We calculated the Poisson's ratio and shear modulus of 7 crystals of space group P-6 with r2SCAN, using the unnamed code, and collect the results here.

```
crystal     Poisson's ratio  shear modulus (GPa)
Hf3Si3N8              0.376                46.31
Ta2WN3                0.306               146.60
Ta2MoN3               0.301               142.29
Sr6AlGaN6             0.249                39.48
Ta2VN3                0.248               180.50
Ta2NbN3               0.246               191.30
Ba3Na3BiP2            0.238                20.01
```

The shear modulus and the Poisson's ratio do not show any clear connection across these crystals. Of all the crystals listed, Hf3Si3N8 has the highest Poisson's ratio (0.376) and Ba3Na3BiP2 the lowest (0.238).